### Calculated density and mean nearest-neighbour distance of crystals that contain niobium

We calculated the density and mean nearest-neighbour distance of 12 crystals that contain niobium with rev-vdW-DF2, using VASP, and the results are collected in the following table. The mean atomic mass was obtained from the formula and not from the calculations.

\begin{tabular}{lrrrr}
\hline
crystal & structure & mean atomic mass (u) & density (g/cm³) & mean nearest-neighbour distance (Å) \\
\hline
NbPt2Te3Se3 & P3m1 & 122.5 & 8.53 & 2.6367 \\
Nb2ReWS8 & Pmm2 & 67.7 & 6.13 & 2.4192 \\
NbWO4 & I-4m2 & 56.8 & 8.35 & 1.9986 \\
NbSnS4 & P-6m2 & 56.6 & 4.56 & 2.5492 \\
NbWTe2Se2 & P3m1 & 115.0 & 8.11 & 2.6441 \\
Nb2Te2SeS & P3m1 & 92.0 & 6.42 & 2.6300 \\
NbAsI & P-6m2 & 98.2 & 6.95 & 2.7339 \\
NbW2MoTe3S5 & Pm & 91.6 & 7.27 & 2.5082 \\
NbSiC2 & R3m & 36.3 & 4.73 & 1.7674 \\
TaNbS4 & P1 & 67.0 & 5.77 & 2.4661 \\
NbW2MoSe8 & Pmm2 & 99.0 & 7.89 & 2.5504 \\
NbSnTe4 & C2/m & 120.3 & 6.71 & 2.8386 \\
\hline
\end{tabular}

Among the crystals considered, NbSnTe4 has the largest mean nearest-neighbour distance (2.8386 Å) and NbSiC2 the smallest (1.7674 Å). In general, a larger mean nearest-neighbour distance is accompanied by a higher mean atomic mass. An exception is NbSnS4: its mean nearest-neighbour distance (2.5492 Å) is larger than that of Nb2ReWS8 (2.4192 Å), yet its mean atomic mass (56.6 u) is lower than that of Nb2ReWS8 (67.7 u). Although NbSnS4 and NbW2MoTe3S5 have nearly the same mean nearest-neighbour distance (2.5492 Å and 2.5082 Å), their mean atomic mass differs markedly (56.6 u and 91.6 u).